Computed band gap and maximum atomic spin moment across crystals that contain sulfur

For 10 crystals that contain sulfur, band gap and maximum atomic spin moment were calculated with Quantum ESPRESSO 7.5 at the r2SCAN level, and the results are collected below. These results rest on structures relaxed earlier with PBEsol.

```
crystal,structure,band gap (eV),max. spin moment of an atom (μB)
CrCuS2,R-3m,1.2,2.8
AlMo4S8,F-43m,0.0,0.2
FeCo3S8,R-3,0.0,1.0
CrAgS2,P-3m1,0.6,2.9
MnS,wurtzite,1.0,4.3
LiCrS2,P-3m1,1.5,2.8
MgMnCd2S4,Pm,1.7,4.2
MnHgS2,P3m1,0.2,4.2
CrAuS2,R-3m,1.0,2.8
MnS,rock salt,0.0,4.3
```

For the rest of the table the mean maximum atomic spin moment is 2.1 μB, whereas the 4 crystals that contain manganese average 4.2 μB. Across these crystals, maximum atomic spin moment does not follow band gap in any obvious way.